For 6 point defects in crystals that contain silicon, maximum gap near the Fermi level and substitution energy were calculated with PBE, using VASP 6.6.1.

```json
[
  {"crystal": "WSiO4", "crystal structure": "I-4m2", "defect": "Al-doped, cell of 24 atoms", "max. gap near the Fermi level (eV)": 2.14, "substitution energy (eV)": -4.99},
  {"crystal": "Si3SnO8", "crystal structure": "Immm", "defect": "Al-doped, cell of 48 atoms", "max. gap near the Fermi level (eV)": 3.29, "substitution energy (eV)": 0.36},
  {"crystal": "SiGe", "crystal structure": "zinc blende", "defect": "Sn-doped, cell of 32 atoms", "max. gap near the Fermi level (eV)": 0.61, "substitution energy (eV)": 0.46},
  {"crystal": "Si7Ge5", "crystal structure": "P3m1", "defect": "Al-doped, cell of 36 atoms", "max. gap near the Fermi level (eV)": 0.53, "substitution energy (eV)": 0.47},
  {"crystal": "HfSiC2", "crystal structure": "Cm", "defect": "Sc-doped, −1.5% biaxial strain in the (11-20) plane, cell of 32 atoms", "max. gap near the Fermi level (eV)": 1.04, "substitution energy (eV)": 1.06},
  {"crystal": "TiSi2O6", "crystal structure": "C2", "defect": "F-doped, cell of 36 atoms", "max. gap near the Fermi level (eV)": 3.51, "substitution energy (eV)": 1.41}
]
```

The substitution energy is highest for F-doped TiSi2O6, at 1.41 eV, and lowest for Al-doped WSiO4, at -4.99 eV. Between the maximum gap near the Fermi level and the substitution energy of these crystals no clear connection appears. Energies are given for neutral defects, taking the pure elements as the source and sink of atoms.